### Crystals of space group P-62m: density and mean nearest-neighbour distance

I calculated the density and mean nearest-neighbour distance of 9 crystals of space group P-62m with SevenNet-0. The program used was SevenNet. The results are collected in the table. Unlike the other values, the mean atomic mass is not a result of the calculations. It is taken from the formula.

| crystal | density (g/cm³) | mean atomic mass (u) | mean nearest-neighbour distance (Å) |
|---|---|---|---|
| K5NaTe3 | 2.538 | 66.8 | 3.31 |
| LaMgGa | 5.044 | 77.6 | 3.02 |
| V6As5P | 6.557 | 59.3 | 2.44 |
| Ni6Si2Ge | 7.717 | 53.4 | 2.36 |
| V10Si3Pb3 | 8.040 | 76.0 | 2.47 |
| MnRuAs | 8.581 | 77.0 | 2.53 |
| CeCdPd | 8.595 | 119.6 | 2.93 |
| HfO | 13.013 | 97.2 | 2.21 |
| TaN | 14.019 | 97.5 | 2.10 |

The columns for mean nearest-neighbour distance and density show a trend. The density mostly decreases as the mean nearest-neighbour distance increases. Comparing CeCdPd and V6As5P shows an exception. The mean nearest-neighbour distance is larger for CeCdPd (2.93 Å) than for V6As5P (2.44 Å). The density, however, is higher for CeCdPd (8.595 g/cm³) than for V6As5P (6.557 g/cm³).